**Gap between filled and empty levels, outward shift of the neighbours and maximum shift of a host atom for a set of point defects in crystals that contain zinc**

Listed below are the gap between filled and empty levels, outward shift of the neighbours and maximum shift of a host atom of 12 point defects in crystals that contain zinc, as calculated in VASP 6.6.1 with r2SCAN.

\begin{tabular}{lrrrrr}
\hline
crystal & crystal structure & defect & gap between filled and empty levels (eV) & mean outward shift of neighbours (Å) & max. shift of a host atom (Å) \\
\hline
Sc6ZnGeN8 & P-42m & Zn-on-Sc antisite (site 3 of 3), cell of 32 atoms & 0.000 & -0.04 & 0.05 \\
ZnCu2O4 & I4\_1/a & Zn-on-Cu antisite, cell of 28 atoms & 0.322 & 0.08 & 0.10 \\
BaZnAsF & P4/nmm & F vacancy, cell of 31 atoms & 0.000 & 0.17 & 0.19 \\
ZnHgS2 & R3m & Zn-on-Hg antisite, cell of 28 atoms & 0.939 & -0.19 & 0.22 \\
Mg5ZnS6 & C2/m & Mg-on-S antisite (next to 6 Mg), cell of 24 atoms & 0.000 & 0.20 & 0.24 \\
K4ZnP2 & R-3m & Zn-on-P antisite, cell of 28 atoms & 0.000 & 0.21 & 0.25 \\
MgZn3O4 & Pmm2 & O vacancy (next to 2 Mg and 2 Zn), cell of 31 atoms & 2.214 & -0.11 & 0.26 \\
MgZn2O3 & P3m1 & O vacancy (site 5 of 6), cell of 35 atoms & 1.914 & -0.22 & 0.32 \\
YZn3P3 & P6\_3/mmc & Zn vacancy (4-fold site), cell of 41 atoms & 0.000 & 0.01 & 0.54 \\
MgZnO2 & Cm & Mg vacancy (site 1 of 2), cell of 35 atoms & 0.000 & 0.28 & 0.54 \\
Zn2SeS & R3m & Se vacancy (site 2 of 2), cell of 31 atoms & 1.650 & -0.27 & 0.63 \\
Mg2ZnCd2Te5 & Cm & Te vacancy (next to 1 Cd, 2 Mg and 1 Zn), cell of 29 atoms & 2.027 & -0.24 & 1.24 \\
\hline
\end{tabular}

The outward shift of the neighbours and the gap between filled and empty levels tend to move in opposite directions: crystals with a larger outward shift of the neighbours mostly show a smaller gap between filled and empty levels. The tendency does not hold for the O vacancy in MgZn3O4 and the Se vacancy in Zn2SeS. The outward shift of the neighbours is -0.11 Å for the O vacancy in MgZn3O4 and -0.27 Å for the Se vacancy in Zn2SeS, but the gap between filled and empty levels of the O vacancy in MgZn3O4, 2.214 eV, is larger than the 1.650 eV of the Se vacancy in Zn2SeS. The same irregularity appears for the Zn-on-Cu antisite in ZnCu2O4 relative to the Zn-on-Sc antisite in Sc6ZnGeN8. Here the Zn-on-Cu antisite in ZnCu2O4 has the larger outward shift of the neighbours of the two, with 0.08 Å against -0.04 Å, and yet its gap between filled and empty levels is larger, amounting to 0.322 eV as against 0.000 eV for the Zn-on-Sc antisite in Sc6ZnGeN8. Among these crystals, the outward shift of the neighbours is largest for the Mg vacancy in MgZnO2 (0.28 Å) and smallest for the Se vacancy in Zn2SeS (-0.27 Å).